For 11 crystals that contain gold I calculated the phonon-limited resistivity at 300 K and c-axis Drude plasma energy with r2SCAN, using the unnamed code, and collected the results below.

<table>
<tr><th>crystal</th><th>resistivity from phonons at 300 K (μΩ cm)</th><th>c-axis Drude plasma energy (eV)</th></tr>
<tr><td>BaAl2AuGe (I4mm)</td><td>27</td><td>1.994</td></tr>
<tr><td>TiAu (P4/nmm)</td><td>16</td><td>3.019</td></tr>
<tr><td>ZrAu (P4/nmm)</td><td>16</td><td>4.009</td></tr>
<tr><td>NiAuPdSn (P3m1)</td><td>15</td><td>4.404</td></tr>
<tr><td>NbAu3 (P4/mmm)</td><td>14</td><td>4.495</td></tr>
<tr><td>InAu2Pd (P4/mmm)</td><td>13</td><td>6.095</td></tr>
<tr><td>AuSn (NiAs type)</td><td>12</td><td>7.044</td></tr>
<tr><td>InAu3 (I4/mmm)</td><td>12</td><td>7.707</td></tr>
<tr><td>YAu2 (I4/mmm)</td><td>11</td><td>5.107</td></tr>
<tr><td>InAu5 (R32)</td><td>10</td><td>7.748</td></tr>
<tr><td>InNiAuSn (P3m1)</td><td>9</td><td>5.127</td></tr>
</table>

BaAl2AuGe has the highest phonon-limited resistivity at 300 K in the table at 27 μΩ cm, and InNiAuSn the lowest at 9 μΩ cm. C-axis Drude plasma energy and phonon-limited resistivity at 300 K tend to move in opposite directions here. The crystals with a higher c-axis Drude plasma energy mostly show a lower phonon-limited resistivity at 300 K. InAu3 and InNiAuSn go against this. InAu3 has the higher c-axis Drude plasma energy of the two (7.707 eV against 5.127 eV), yet its phonon-limited resistivity at 300 K is higher: 12 μΩ cm against 9 μΩ cm. 4 of the crystals contain indium. Their phonon-limited resistivity at 300 K averages 11 μΩ cm, while the others come to 16 μΩ cm.